# Worked example: bulk modulus, product of resistivity and mean free path and Drude plasma energy of crystals with the Heusler structure that contain copper

Using the unnamed code at the PBEsol level, we computed the bulk modulus, product of resistivity and mean free path and Drude plasma energy of 11 crystals with the Heusler structure that contain copper. The table collects these results.

\begin{tabular}{lrrr}
\hline
crystal & bulk modulus (GPa) & resistivity × mean free path (×10⁻¹⁶ Ω m²) & Drude plasma energy (eV) \\
\hline
Al2CuRh & 170.7 & 8.2 & 7.32 \\
Al2CuIr & 185.1 & 8.5 & 7.19 \\
Al2NiCu & 154.9 & 9.7 & 7.18 \\
AlCuRu2 & 229.7 & 5.3 & 6.64 \\
Ga2CoCu & 161.7 & 7.7 & 6.32 \\
Al2CoCu & 161.9 & 7.9 & 6.23 \\
In2CoCu & 127.2 & 8.8 & 5.72 \\
TaCuRu2 & 257.5 & 6.4 & 5.44 \\
ZrAlCu2 & 142.4 & 12.1 & 5.36 \\
YInCu2 & 98.0 & 14.2 & 4.95 \\
Hf2AlCu & 130.0 & 28.9 & 2.54 \\
\hline
\end{tabular}

- Of the crystals in the table, TaCuRu2 has the highest bulk modulus, 257.5 GPa, and YInCu2 has the lowest, 98.0 GPa.
- Compare the product of resistivity and mean free path with the bulk modulus: where the first is larger, the second is usually lower.
- A counterexample is found in Al2CuIr and Ga2CoCu: 8.5 ×10⁻¹⁶ Ω m² against 7.7 ×10⁻¹⁶ Ω m² in product of resistivity and mean free path, so Al2CuIr has the larger product of resistivity and mean free path, but 185.1 GPa against 161.7 GPa in bulk modulus, so its bulk modulus is higher.
- A clean trend appears in Al2CoCu 161.9 GPa, Ga2CoCu 161.7 GPa, In2CoCu 127.2 GPa: with each step down the group, the bulk modulus falls.